The table lists the formation energy and lattice parameter a of 15 crystals of space group P3m1 that contain bismuth, as calculated with r2SCAN in the unnamed code. The mean atomic mass column follows directly from the formula, not from the calculations.

| crystal | mean atomic mass (u) | formation energy (eV/atom) | a (Å) |
|---|---|---|---|
| LaBiTe2F2 | 106.8 | -1.997 | 4.2907 |
| LaZnAuBi2 | 163.8 | -0.524 | 4.7559 |
| Al4In2BiAs4P | 73.1 | -0.409 | 4.1425 |
| PdPtSnBi | 157.3 | -0.408 | 4.1980 |
| Al2GaBiAs2 | 80.4 | -0.296 | 4.1674 |
| Al2InBiAs2 | 87.9 | -0.281 | 4.2375 |
| Al2BiAs | 84.5 | -0.232 | 4.2374 |
| AlGaBiP | 84.2 | -0.213 | 4.1455 |
| AlGaBiAs | 95.2 | -0.203 | 4.2403 |
| In3Bi2P | 132.2 | -0.095 | 4.5691 |
| MgGeBiN | 80.0 | -0.078 | 3.8693 |
| Ga2InBi2P | 117.2 | -0.042 | 4.3625 |
| CuAuSnBi | 147.1 | 0.002 | 4.3886 |
| AlGaBi2 | 128.7 | 0.002 | 4.4835 |
| Ga2InBi3N6 | 80.4 | 0.318 | 3.4252 |

Crystals with a larger lattice parameter a tend to have a higher mean atomic mass as well. LaBiTe2F2 does not follow this tendency. Compared with PdPtSnBi, it has the larger lattice parameter a (4.2907 Å against 4.1980 Å), but the lower mean atomic mass (106.8 u against 157.3 u). LaZnAuBi2 has the largest lattice parameter a of the table, 4.7559 Å, and Ga2InBi3N6 the smallest, 3.4252 Å. The lattice parameter a of PdPtSnBi (4.1980 Å) is close to that of AlGaBiP (4.1455 Å), while the mean atomic mass differs markedly: 157.3 u against 84.2 u.